## Crystals that contain silicon compared by degree of spin polarisation near the Fermi level, density of states near the Fermi level, net spin moment per atom and Fermi velocity

Below are the degree of spin polarisation near the Fermi level, density of states near the Fermi level, net spin moment per atom and Fermi velocity of 14 crystals that contain silicon, all calculated in Quantum ESPRESSO 7.5 at the PBEsol level.

```
crystal,structure,degree of spin polarisation (%),DOS within 0.2 eV of the Fermi level (states/eV per atom),net moment per atom (μB),mean Fermi velocity (×10⁵ m/s)
NbCrSiC,R3m,12.6,0.902,0.1,2.65
Cr3Si,Fm-3m,2.3,0.844,0.2,2.96
CoNi2Si,Heusler,56.5,1.266,0.3,2.17
FeSi,rock salt,60.7,1.394,0.6,2.55
Mn2CoSi,F-43m,97.4,0.749,0.7,1.43
Mn2NiSi,F-43m,27.3,1.097,0.9,1.48
MnSiSb2,P3m1,35.7,0.490,0.9,4.09
MnPtSi,half-Heusler,65.9,0.358,1.0,5.55
MnSi,P6_3/mmc,23.7,0.888,1.1,3.23
TiVSi,half-Heusler,27.8,1.076,1.1,3.23
MnSi,zinc blende,14.6,0.617,1.2,4.75
MnCo2Si,Heusler,98.2,0.295,1.2,5.27
MnAgSi,half-Heusler,66.3,0.237,1.3,8.81
MnHgSi,half-Heusler,36.5,0.480,1.5,5.40
```

The net spin moment per atom mostly rises with the Fermi velocity: a higher Fermi velocity tends to come with a larger net spin moment per atom. NbCrSiC goes against this: its Fermi velocity is higher than that of Mn2CoSi (2.65 ×10⁵ m/s against 1.43 ×10⁵ m/s), yet its net spin moment per atom is smaller (0.1 μB against 0.7 μB). Cr3Si is another exception: its Fermi velocity is higher than that of Mn2NiSi (2.96 ×10⁵ m/s against 1.48 ×10⁵ m/s), yet its net spin moment per atom of 0.2 μB is smaller than the 0.9 μB of Mn2NiSi.